Using GPAW with PBE, I calculated the band gap and formation energy of 10 crystals of four elements, as listed below. The mean atomic mass did not need a calculation and simply followed from the chemical formula.

```
crystal	structure	band gap (eV)	formation energy (eV/atom)	mean atomic mass (u)
SrAl2SnO6	P-3m1	1.168	-2.3037	35.63
Hf2FeCuO6	R3	0.191	-2.2638	57.24
YNbS2O2	P-4m2	0.159	-1.6271	46.32
BaCuIrAs2	I-4m2	0.000	-0.4903	108.59
SrCaLi2H6	P4/mmm	1.569	-0.4821	14.76
LiYAlSi2	Imm2	0.000	-0.3630	35.80
Cd4Te2SeS	P4/mmm	0.000	-0.3311	101.98
MnAlInNi	P4/mmm	0.000	-0.1764	63.86
InSbTeS2	Imm2	0.269	-0.1559	85.66
Zn2FeRu3Pb2	I4mm	0.000	0.3667	113.03
```

Crystals with a higher mean atomic mass mostly had a smaller band gap. One exception was InSbTeS2: its mean atomic mass was higher than that of LiYAlSi2 (85.66 u against 35.80 u), yet its band gap was larger (0.269 eV against 0.000 eV).

PBE usually gives band gaps below those found in measurements.